For 10 crystals of space group Amm2, the Debye temperature, longitudinal speed of sound and density were calculated with PET-OMAD-S, using UPET. The table collects the results.

| crystal | elastic Debye temperature (K) | longitudinal speed of sound (km/s) | density (g/cm³) |
|---|---|---|---|
| WMoO6 | 446 | 6.2 | 5.6 |
| Sc3Cu2AuSi3 | 451 | 5.8 | 6.4 |
| Ba2GeSn5 | 173 | 2.9 | 6.6 |
| Ti4TaNbRu6 | 403 | 5.8 | 10.2 |
| Al4Sb3P | 300 | 4.9 | 3.9 |
| Lu3InPt3Sn2 | 223 | 3.6 | 13.3 |
| Sc3ZrB2C4 | 619 | 7.7 | 4.3 |
| Si7Sn | 440 | 6.6 | 3.0 |
| ZrWSi2Ge2 | 441 | 5.7 | 8.6 |
| ScZr3B2C4 | 608 | 7.4 | 5.6 |

The longitudinal speed of sound ranges from 2.9 km/s for Ba2GeSn5 to 7.7 km/s for Sc3ZrB2C4. Crystals with a higher Debye temperature mostly have a higher longitudinal speed of sound as well. Sc3Cu2AuSi3 and Si7Sn go against the tendency. With 451 K against 440 K, the Debye temperature of Sc3Cu2AuSi3 is higher, while its longitudinal speed of sound, 5.8 km/s, is lower than that of Si7Sn, 6.6 km/s. The 3 crystals that contain scandium have a mean longitudinal speed of sound of 7.0 km/s, the others one of 5.1 km/s.